The table lists the calculated degree of spin polarisation near the Fermi level, Fermi velocity and maximum atomic spin moment of 9 crystals with the Heusler structure, obtained with SCAN in VASP. Prior to these calculations, the structures were relaxed with PBEsol.

```
crystal,degree of spin polarisation (%),mean Fermi velocity (×10⁵ m/s),max. spin moment of an atom (μB)
MnNi2Si,23.9,5.2,3.64
Co2NiGe,52.0,3.3,1.39
GaCoCu2,68.1,2.8,1.52
CrAlRu2,84.1,1.9,1.43
MnCo2Ge,85.3,5.3,3.19
Eu2AuGe,89.8,1.0,6.55
MnRu2Si,93.7,3.4,3.14
MnCo2Si,99.7,5.7,3.11
CrAlFe2,99.9,1.6,1.34
```

The data show no clear connection between the Fermi velocity and the maximum atomic spin moment. The Fermi velocity ranges from 1.0 ×10⁵ m/s for Eu2AuGe to 5.7 ×10⁵ m/s for MnCo2Si. For the 4 crystals that contain manganese, the mean Fermi velocity is 4.9 ×10⁵ m/s, compared with 2.1 ×10⁵ m/s for the rest.